**Calculated effective electron mass and minimum direct gap of crystals with the cubic perovskite structure**

Listed are 6 crystals with the cubic perovskite structure with their effective electron mass and minimum direct gap, as calculated with rSCAN in Quantum ESPRESSO 7.5. The calculations use structures relaxed earlier with r2SCAN. The mean atomic mass is not a calculated result but follows from the chemical formula.

```
crystal  electron mass (mₑ)  minimum direct gap (eV)  mean atomic mass (u)
BaTiO3                 0.63                     2.40                    47
SrTiO3                 0.60                     2.76                    37
CaTiO3                 0.58                     2.94                    27
CaHfO3                 0.50                     4.25                    53
KZnF3                  0.46                     6.57                    32
KTaO3                  0.40                     2.87                    54
```

BaTiO3 has the smallest minimum direct gap (2.40 eV), and KZnF3 the largest (6.57 eV). The minimum direct gap broadly runs against the effective electron mass: crystals whose effective electron mass is larger mostly have a smaller minimum direct gap. CaHfO3 departs from this: its effective electron mass is larger than that of KTaO3 (0.50 mₑ against 0.40 mₑ), yet its minimum direct gap is larger (4.25 eV against 2.87 eV).